The table below lists the phonon-limited resistivity at 300 K, electron mean free path at 300 K and c-axis product of resistivity and mean free path of 13 crystals of space group I4/mmm, calculated with r2SCAN in the unnamed plane-wave code.

```
crystal   resistivity from phonons at 300 K (μΩ cm)  electron mean free path at 300 K (nm)  c-axis product of resistivity and mean free path (×10⁻¹⁶ Ω m²)
SrNi2Ge2                                      42.77                                   3.14                                                            14.4
Ta3Pd2                                        19.87                                   5.83                                                            20.7
TiTaAl2                                       16.39                                   7.93                                                            11.6
Hf2TaC3                                       16.54                                   8.77                                                            12.7
AuPd3                                         12.12                                  11.93                                                             8.2
AgPd3                                         14.60                                  12.70                                                            10.5
SrAg2Ge2                                      12.84                                  12.75                                                            12.6
Ni3Sn                                          7.19                                  13.65                                                             6.1
YAu2                                          11.05                                  15.21                                                            13.7
VMo2                                           4.82                                  17.65                                                             8.1
LuAu2                                          8.28                                  19.80                                                            14.0
Cu3Au                                          2.63                                  32.29                                                             7.4
Cu2Pd                                          2.10                                  50.52                                                             8.9
```

Of all crystals listed, Ta3Pd2 shows the largest c-axis product of resistivity and mean free path (20.7 ×10⁻¹⁶ Ω m²). At the other end of the range stands Ni3Sn, with 6.1 ×10⁻¹⁶ Ω m². The phonon-limited resistivity at 300 K and the c-axis product of resistivity and mean free path show a broad tendency to go together. Crystals with a higher phonon-limited resistivity at 300 K mostly also have a larger c-axis product of resistivity and mean free path.

The trend does not hold for all pairs. The phonon-limited resistivity at 300 K of TiTaAl2 is higher than that of LuAu2 (16.39 μΩ cm against 8.28 μΩ cm), but its c-axis product of resistivity and mean free path is smaller (11.6 ×10⁻¹⁶ Ω m² against 14.0 ×10⁻¹⁶ Ω m²). Taken as a group, the 3 crystals that contain tantalum have a mean c-axis product of resistivity and mean free path of 15.0 ×10⁻¹⁶ Ω m², against 10.4 ×10⁻¹⁶ Ω m² for the rest of the table.